Below are 13 crystals of two elements. Their Debye temperature and volume per atom come from calculations with MEAM in LAMMPS.

```
crystal         elastic Debye temperature (K)  volume per atom (Å³)
SiC (P6_3mc)                           997.20                10.353
CrCo3 (R-3m)                           416.04                11.206
Co2Cu (C2/m)                           416.92                11.477
Fe5Co2 (C2/m)                          466.19                11.537
CoCu (P4/mmm)                          442.52                11.650
Co7Pt (Fm-3m)                          417.66                12.091
Ti3Ni5 (Amm2)                          409.83                12.828
Ni3Pt5 (Cmm2)                          277.17                13.625
CoPt7 (Fm-3m)                          255.79                14.710
TiV (R-3m)                             296.47                16.387
Ti7V (P-6m2)                           389.37                17.080
MgAl (WC type)                         403.48                19.877
YMg (P-6m2)                            272.84                28.481
```

In most cases, a higher Debye temperature goes with a smaller volume per atom. There may be exceptions. An exception is CoCu. Its Debye temperature is higher than that of CrCo3, at 442.52 K against 416.04 K. Its volume per atom is larger, though, at 11.650 Å³ against 11.206 Å³. SiC has the highest Debye temperature in the table, at 997.20 K. CoPt7 has the lowest Debye temperature, at 255.79 K.